The table lists the densities of states near the Fermi level of 12 crystals that contain tantalum, calculated with LAK in VASP 6.6.1. The structures had been relaxed beforehand with LDA. The mean atomic mass was derived from the formula rather than computed.

```
crystal     structure  DOS within 0.2 eV of the Fermi level (states/eV per atom)  mean atomic mass (u)
Ba2TaFeO6      P4/mmm                                                       0.09                    61
ZrTa3AlC5         R3m                                                       0.20                    72
Ta6CN2           P312                                                       0.27                   125
HfTaCN            R3m                                                       0.27                    96
ZrHfTaN3         P3m1                                                       0.32                    82
TaWC2            R-3m                                                       0.34                    97
Ta4Si3Ge         Cmmm                                                       0.37                   110
ZrTaSiGe         Pmm2                                                       0.40                    93
ZrTiTa2Si4       Pmm2                                                       0.43                    77
Ta2GeSnC2        P3m1                                                       0.47                    96
TaCoNiSi         P4mm                                                       0.52                    82
TaVCrC          P-3m1                                                       0.55                    74
```

Across the table, the density of states near the Fermi level gave no clear indication of the mean atomic mass. For density of states near the Fermi level, the extremes were TaVCrC at 0.55 states/eV per atom and Ba2TaFeO6 at 0.09 states/eV per atom.